## Calculated net spin moments per atom for crystals that contain rhenium

Using VASP at the r2SCAN+rVV10 level, we calculated the net spin moments per atom of 9 crystals that contain rhenium. The values are listed below. The geometries come from an earlier relaxation with rev-vdW-DF2. No calculation was needed for the mean atomic mass, which is obtained from the formula.

```
crystal,mean atomic mass (u),net moment per atom (μB)
PdReSe2S2 (P3m1),86,0.16
ReSnS4 (P3m1),72,0.15
NbReTe4 (P3m1),132,0.22
ReMoTe4 (P-6m2),132,0.16
PtReSnS6 (P3m1),77,0.26
VReTe2Se2 (P-6m2),108,0.27
Ag2ReCl6 (R-3),68,0.33
HfReTe4 (P3m1),146,0.30
ReMoSe4 (P-6m2),100,0.16
```

Ag2ReCl6 has the largest net spin moment per atom in the table, at 0.33 μB, whereas the smallest net spin moment per atom belongs to ReSnS4, at 0.15 μB. Knowing the mean atomic mass of a crystal in this table tells us little about its net spin moment per atom.